# Comparison of band gap, lattice parameter a and formation energy across crystals of space group P-4m2

Below are the band gap, lattice parameter a and formation energy of 6 crystals of space group P-4m2. Every value was computed with PW91 using Quantum ESPRESSO.

```
crystal    band gap (eV)  a (Å)  formation energy (eV/atom)
Na2InAgP2           0.00   4.27                     -0.2633
Na2InAuP2           0.00   4.26                     -0.2478
Sb2AsN              0.00   4.23                      0.5687
In2AsN              0.00   3.94                      0.1095
Na2InCuP2           0.00   4.13                     -0.2790
Na2LiInP2           0.41   4.22                     -0.5043
```

We see no consistent pattern between the lattice parameter a and the band gap among these entries. Sb2AsN and Na2LiInP2 have almost the same lattice parameter a (4.23 Å and 4.22 Å), but their band gap differs clearly: 0.00 eV against 0.41 eV.